So far I have finished 11 single layers. The table shows their band gap and maximum atomic spin moment, all calculated with r2SCAN in VASP. The crystal structures used here had already been relaxed with PBE before I ran these calculations.

```
crystal     band gap (eV)  max. spin moment of an atom (μB)
CuCl2                0.80                             0.545
MnZnPCl              0.41                             4.397
VBr3                 0.00                             2.019
Ca2FeClO3            0.00                             3.911
NiO                  0.00                             1.162
VPt2Se6              0.00                             1.367
VCrBr6               0.00                             3.080
VSnSe4               0.00                             1.313
FeTe                 0.00                             2.642
ZrVSe4               0.00                             1.444
Zr2HfMoTe8           0.00                             2.107
```

I looked for a trend between maximum atomic spin moment and band gap but found none that is clear in these data. Of the crystals in the table, MnZnPCl has the largest maximum atomic spin moment (4.397 μB) and CuCl2 the smallest maximum atomic spin moment (0.545 μB).